For 8 films that contain zinc we calculated the mean nearest-neighbour distance and surface energy with SevenNet-0, using SevenNet 0.13.0. The results are collected in the table below.

```
crystal           crystal structure    film  mean nearest-neighbour distance (Å)  surface energy (J/m²)
ZnBe3O4(110)                   Amm2   5.1 Å                                1.585                    1.0
TiZnO3(11-20)                   R-3  10.1 Å                                1.897                    1.0
ScZnInO4(11-20)                 R3m   8.5 Å                                2.013                    1.0
Mg2ZnO3(001)                   Immm  13.6 Å                                2.080                    2.0
Zn3CdHgS5(11-20)                R3m   7.8 Å                                2.370                    0.3
MgZnSeS(11-20)                 P3m1   6.0 Å                                2.383                    0.5
Zn5HgTe6(010)                    Cm  19.5 Å                                2.667                    0.2
Ba3ZnP2S(110)                P4/mmm   9.9 Å                                2.763                    0.3
```

The highest surface energy in the table belongs to Mg2ZnO3(001), and the lowest surface energy belongs to Zn5HgTe6(010). Sorting by surface energy and by mean nearest-neighbour distance gives broadly opposite orders, since crystals with a higher surface energy tend to have a smaller mean nearest-neighbour distance.

Mg2ZnO3(001) and ZnBe3O4(110) go against this tendency. The surface energy of Mg2ZnO3(001) (2.0 J/m²) is higher than that of ZnBe3O4(110) (1.0 J/m²), yet its mean nearest-neighbour distance (2.080 Å) is larger than the mean nearest-neighbour distance of ZnBe3O4(110) (1.585 Å). Splitting the table by whether the crystals contain oxygen gives a mean surface energy of 1.2 J/m² for those 4 crystals and 0.3 J/m² for the rest.